### Calculated Debye temperature and minimum direct gap of crystals of three elements

For 10 crystals of three elements we calculated the Debye temperature and minimum direct gap with LDA in the unnamed plane-wave code, and the results are in the table below.

| crystal | structure | elastic Debye temperature (K) | minimum direct gap (eV) |
|---|---|---|---|
| Pb4ICl7 | Pm | 163 | 2.963 |
| Sr4ICl7 | Pm | 233 | 4.040 |
| CePdSn | half-Heusler | 238 | 0.200 |
| CaZnO2 | P3m1 | 331 | 1.708 |
| Li2BrCl | R-3m | 354 | 5.089 |
| ScPO4 | I-4 | 364 | 5.155 |
| LuTaO4 | Pc | 399 | 3.585 |
| ZrHf3O8 | Cmmm | 504 | 3.766 |
| ZrGe3O8 | Cmmm | 688 | 2.087 |
| ZrSi3O8 | Cmmm | 928 | 2.823 |

In terms of minimum direct gap, CePdSn sits at the low end with 0.200 eV and ScPO4 at the high end with 5.155 eV. There is no clear pattern linking the Debye temperature to the minimum direct gap in this table.